For 9 crystals of four elements, minimum direct gaps were computed with ABINIT 10.8.3 at the PBE+D3 level and are collected below. Geometry relaxation had been carried out with PBE before these calculations. The mean atomic mass is not a calculated result but follows from the formula.

| crystal | minimum direct gap (eV) | mean atomic mass (u) |
|---|---|---|
| AlGaIn2P4 (Pm) | 1.059 | 56.3 |
| Cs2Ba2Br3Cl3 (P-4m2) | 4.150 | 88.7 |
| Mg3Cd3Se2S4 (P3m1) | 1.234 | 58.0 |
| BeCd3Te2Se2 (P3m1) | 0.412 | 94.9 |
| Cs2Pb2Br3Cl3 (P-4m2) | 1.976 | 102.6 |
| MgCd3Te2Se2 (P3m1) | 0.461 | 96.8 |
| Cs2Sn2Br3Cl3 (P-4m2) | 0.809 | 84.9 |
| Cs2Sr2Br3Cl3 (P-4m2) | 4.691 | 78.7 |
| Ag2SnPbSe4 (I-4) | 1.065 | 107.2 |

Minimum direct gaps range from 0.412 eV for BeCd3Te2Se2 to 4.691 eV for Cs2Sr2Br3Cl3. No clear relation between minimum direct gap and mean atomic mass is apparent in this table. A mean minimum direct gap of 2.906 eV is found for the 4 crystals that contain chlorine. The remaining crystals average 0.846 eV. AlGaIn2P4 and Ag2SnPbSe4 have nearly equal minimum direct gaps (1.059 eV and 1.065 eV) but clearly different mean atomic masses (56.3 u and 107.2 u).